Computed degree of spin polarisation near the Fermi level and mean nearest-neighbour distance, crystals that contain chromium

Calculated degree of spin polarisation near the Fermi level and mean nearest-neighbour distance for 8 crystals that contain chromium are tabulated here. Method: optB88-vdW, program: SIESTA.

```
crystal,structure,degree of spin polarisation (%),mean nearest-neighbour distance (Å)
CrPI,P-6m2,97.77,2.58
CrS2,P-3m1,81.62,2.36
HfTiCr2N4,P2/m,70.31,2.12
CrSe2,P-3m1,63.34,2.52
CrPt3,Cu3Au type,55.10,2.77
CrTe2,P-3m1,41.76,2.73
CrMoN2,R-3m,36.95,2.10
VCrSe2S2,P3m1,35.99,2.40
```

The degree of spin polarisation near the Fermi level spans 35.99 % (VCrSe2S2) to 97.77 % (CrPI). The mean nearest-neighbour distance and the degree of spin polarisation near the Fermi level show no clear relation in this table. HfTiCr2N4 (mean nearest-neighbour distance 2.12 Å, degree of spin polarisation near the Fermi level 70.31 %) and CrMoN2 (mean nearest-neighbour distance 2.10 Å, degree of spin polarisation near the Fermi level 36.95 %) match in mean nearest-neighbour distance but not in degree of spin polarisation near the Fermi level. The degree of spin polarisation near the Fermi level drops steadily down the group: CrS2 81.62 %, CrSe2 63.34 %, CrTe2 41.76 %.